**Table of electron affinity, ionisation energy and maximum atomic spin moment for films that contain oxygen**

Calculated values of electron affinity, ionisation energy and maximum atomic spin moment are given below for 9 films that contain oxygen. All were obtained with PBEsol in the unnamed plane-wave code.

| crystal | crystal structure | film | electron affinity (eV) | ionisation energy (eV) | max. spin moment of an atom (μB) |
|---|---|---|---|---|---|
| K4IrO4(100) | I4/m | 11.7 Å | 1.40 | 1.551 | 1.1 |
| Li2VAlO4(100) | – | 10 Å, V at the surface | 2.42 | 2.496 | 1.4 |
| SrNiO2(001) | Cmcm | 7.4 Å | 3.18 | 3.385 | 1.1 |
| BaY2NiO5(100) | Immm | 3.7 Å | 2.56 | 3.560 | 1.5 |
| Sr2HfRuO6(100) | I4/m | 5.6 Å | 3.94 | 4.031 | 0.9 |
| MoO2(111) | – | 8 Å, O at the surface | 4.52 | 4.665 | 1.4 |
| TiCrO4(100) | Pmn2_1 | 4.4 Å | 4.85 | 5.146 | 2.0 |
| Gd2O3(0001) | P-3m1 | 5.8 Å | 2.91 | 5.824 | 6.8 |
| NbNiO4(001) | P2/c | 7.5 Å | 6.63 | 6.977 | 0.7 |

Values of the maximum atomic spin moment range from 0.7 μB for NbNiO4(001) to 6.8 μB for Gd2O3(0001). A clear connection between the electron affinity and the maximum atomic spin moment is not apparent in these data.